Table of density, formation energy and minimum optical phonon frequency for crystals of space group I-4 that contain selenium

This table contains calculated values of the density, formation energy and minimum optical phonon frequency for 16 crystals of space group I-4 that contain selenium. The calculations were made with r2SCAN in the unnamed code.

\begin{tabular}{lrrr}
\hline
crystal & density (g/cm³) & formation energy (eV/atom) & min. optical phonon at Γ (cm⁻¹) \\
\hline
ZnCu2PbSe4 & 6.2 & -0.41 & 58 \\
GaAgSiSe4 & 4.8 & -0.53 & 47 \\
AlGaAg2Se4 & 5.3 & -0.64 & 26 \\
Cu2ZnSnSe4 & 5.6 & -0.47 & 61 \\
AlCu2BSe4 & 5.2 & -0.46 & 69 \\
GaAuSiSe4 & 5.8 & -0.44 & 23 \\
TlCu2BSe4 & 6.5 & -0.21 & 52 \\
AlGaCdSe4 & 4.8 & -0.86 & 65 \\
GaCu2BSe4 & 5.6 & -0.37 & 68 \\
Mg4BeSe5 & 3.4 & -1.34 & 92 \\
LiAgB2Se4 & 5.1 & -0.40 & 58 \\
LiAl2AgSe4 & 4.2 & -1.01 & 49 \\
GaCuHg2Se4 & 7.0 & -0.42 & 29 \\
ZnCu2GeSe4 & 5.5 & -0.44 & 62 \\
AlGaSe5 & 4.6 & -0.56 & 91 \\
InCu2BSe4 & 5.7 & -0.34 & 60 \\
\hline
\end{tabular}

GaCuHg2Se4 has the highest density of the table, 7.0 g/cm³, and Mg4BeSe5 the lowest, 3.4 g/cm³. A tendency is seen for the density to be higher in crystals whose formation energy is higher.

LiAgB2Se4 does not follow this tendency. Compared with Cu2ZnSnSe4, it has the higher formation energy (-0.40 eV/atom against -0.47 eV/atom), but the lower density (5.1 g/cm³ against 5.6 g/cm³). A further exception is found for InCu2BSe4 and GaCuHg2Se4: the formation energy of InCu2BSe4 is higher (-0.34 eV/atom against -0.42 eV/atom), yet its density is lower than that of GaCuHg2Se4 (5.7 g/cm³ against 7.0 g/cm³). For the 8 crystals that contain copper, the density averages 5.9 g/cm³. The remaining crystals average 4.8 g/cm³.